## Worked example: change in volume per atom and distance to the site's neighbours of arsenic-doped crystals that contain selenium

The change in volume per atom and distance to the site's neighbours of 8 arsenic-doped crystals that contain selenium appear in the table that follows. They come from calculations with PET-OMat-S, carried out in UPET 0.3.1.

```
crystal      crystal structure                                                              defect  change in volume (%)  mean distance to neighbours (Å)
Zn3Se2S                   P3m1                                          As-doped, cell of 24 atoms                 1.604                            2.406
Zn3Cd3Se2S4               P3m1                                          As-doped, cell of 36 atoms                 0.961                            2.522
Mg2ZnSe2S               Cmc2_1                                          As-doped, cell of 48 atoms                 0.308                            2.496
ZnSe                  wurtzite  As-doped, +2% biaxial strain in the (0001) plane, cell of 36 atoms                 0.154                            2.410
Sc4Se2SO3                   C2                                          As-doped, cell of 40 atoms                 0.022                            2.686
CuBiSeO                 P4/nmm                                          As-doped, cell of 32 atoms                -0.100                            2.475
Cd3Te2Se                  Imm2                                          As-doped, cell of 30 atoms                -0.135                            2.606
Pb4Se3S                   R-3m                                          As-doped, cell of 32 atoms                -0.583                            3.005
```

As a general tendency, where the distance to the site's neighbours is larger, the change in volume per atom is smaller. Compare As-doped Zn3Cd3Se2S4 with As-doped ZnSe: As-doped Zn3Cd3Se2S4 has the larger distance to the site's neighbours, 2.522 Å as against 2.410 Å, and yet its change in volume per atom (0.961 %) is larger than that of As-doped ZnSe (0.154 %). At one end of the range of distances to the site's neighbours stands As-doped Pb4Se3S, with 3.005 Å. At the other end is As-doped Zn3Se2S, with 2.406 Å. Although As-doped Zn3Se2S and As-doped ZnSe share practically the same distance to the site's neighbours (2.406 Å, 2.410 Å), their changes in volume per atom of 1.604 % and 0.154 % are clearly apart. Of the crystals listed, 4 contain zinc. Their mean distance to the site's neighbours is 2.458 Å, against 2.693 Å for the others.